Here we collect the formation energy, lattice parameter a and maximum zone-centre phonon frequency without LO shift of 6 crystals of space group I4/m. Every value was calculated with SevenNet-l3i5+D3(BJ), using SevenNet 0.13.0.

<table>
<tr><th>crystal</th><th>formation energy (eV/atom)</th><th>a (Å)</th><th>max. phonon at Γ, no LO shift (cm⁻¹)</th></tr>
<tr><td>Ca2TaGaO6</td><td>−2.83</td><td>5.45</td><td>836.3</td></tr>
<tr><td>Sr2HfTiO6</td><td>−3.35</td><td>5.63</td><td>815.3</td></tr>
<tr><td>Sr2ZrSnO6</td><td>−2.85</td><td>5.76</td><td>783.6</td></tr>
<tr><td>Sr2TiPbO6</td><td>−2.50</td><td>5.69</td><td>725.6</td></tr>
<tr><td>Li2BiF5</td><td>−2.71</td><td>7.18</td><td>683.6</td></tr>
<tr><td>Li2BiCl5</td><td>−1.48</td><td>8.29</td><td>488.2</td></tr>
</table>

The formation energy ranges from −3.35 eV/atom for Sr2HfTiO6 up to −1.48 eV/atom for Li2BiCl5. As a rule of thumb, the formation energy tends to be lower where the maximum zone-centre phonon frequency without LO shift is higher. There are exceptions. Ca2TaGaO6 goes against this: its maximum zone-centre phonon frequency without LO shift is higher than that of Sr2HfTiO6 (836.3 cm⁻¹ against 815.3 cm⁻¹), yet its formation energy is higher (−2.83 eV/atom against −3.35 eV/atom). If we split the table, the 3 crystals that contain strontium come to a mean formation energy of −2.90 eV/atom, against −2.34 eV/atom for all others.